# Calculated band gap, formation energy, density and mean nearest-neighbour distance of crystals that contain sulfur

Using VASP at the optB88-vdW level, we obtain the band gap, formation energy, density and mean nearest-neighbour distance for 12 crystals that contain sulfur. The table below summarizes them.

| crystal | structure | band gap (eV) | formation energy (eV/atom) | density (g/cm³) | mean nearest-neighbour distance (Å) |
|---|---|---|---|---|---|
| ZrS2 | CdI2 type | 0.838 | −1.782 | 3.8 | 2.57 |
| Li2BeSnS4 | I-4 | 2.364 | −1.145 | 2.8 | 2.24 |
| ZnBeS2 | Pmc2_1 | 3.195 | −1.106 | 3.4 | 2.17 |
| BaCd2S3 | Cmmm | 0.000 | −1.046 | 4.5 | 2.67 |
| SrCd2S3 | Cmmm | 0.000 | −1.006 | 4.4 | 2.65 |
| ZnS | P6_3mc | 1.992 | −0.952 | 4.0 | 2.35 |
| AlCuS2 | R3m | 0.000 | −0.904 | 3.4 | 2.24 |
| MgCu2SiSe2S2 | Fmm2 | 1.088 | −0.702 | 4.0 | 2.28 |
| Pb2SeS | R-3m | 0.443 | −0.671 | 7.7 | 3.02 |
| Pb2SeS | P4/mmm | 0.364 | −0.646 | 7.7 | 3.05 |
| WSnS4 | P-6m2 | 0.000 | −0.516 | 5.8 | 2.52 |
| GeSnSe2S2 | P2/m | 0.178 | −0.328 | 4.8 | 2.56 |

The table shows a general tendency for the density to rise as the mean nearest-neighbour distance rises. One exception concerns SrCd2S3 and WSnS4: SrCd2S3 has the larger mean nearest-neighbour distance, 2.65 Å compared with 2.52 Å, but its density, 4.4 g/cm³, is lower than the 5.8 g/cm³ of WSnS4.